# Films with (100) faces: calculated work function, mean nearest-neighbour distance and surface energy

Below we give the work function, mean nearest-neighbour distance and surface energy for 12 films with (100) faces, as calculated with PBEsol in the unnamed plane-wave code.

```
crystal         crystal structure    film  work function (eV)  mean nearest-neighbour distance (Å)  surface energy (J/m²)
SrNiAgAs2(100)              I-4m2   6.4 Å                3.87                                 2.58                    0.9
YCu2(100)                    Imma   8.5 Å                3.75                                 2.56                    1.5
NiPdGe(100)                Pmn2_1   7.8 Å                4.86                                 2.41                    1.5
Zr2Sb(100)                 I4/mmm  10.2 Å                3.64                                 2.89                    1.7
ZrAl3(100)                 I4/mmm   6.0 Å                4.35                                 2.82                    1.9
TiAl2(100)                   Cmmm   3.9 Å                4.22                                 2.75                    1.9
NbAl5Ni2(100)              I4/mmm   5.9 Å                4.46                                 2.46                    1.9
Sc3In2N5(100)                C2/m   9.2 Å                5.16                                 2.15                    2.5
ThOs2Si2(100)              I4/mmm   8.4 Å                4.34                                 2.51                    2.5
CoNiB2(100)                Pmn2_1   4.5 Å                5.35                                 1.91                    3.2
Ta2NbW5(100)               I4/mmm   4.5 Å                4.68                                 2.62                    3.2
TaMo2(100)                   Fmmm   6.3 Å                4.00                                 2.58                    3.7
```

The work function and the mean nearest-neighbour distance run in opposite directions: where the work function is larger, the mean nearest-neighbour distance is usually smaller. Compared with YCu2(100), ZrAl3(100) has a larger work function (4.35 eV against 3.75 eV), yet a larger mean nearest-neighbour distance (2.82 Å against 2.56 Å), contrary to the trend.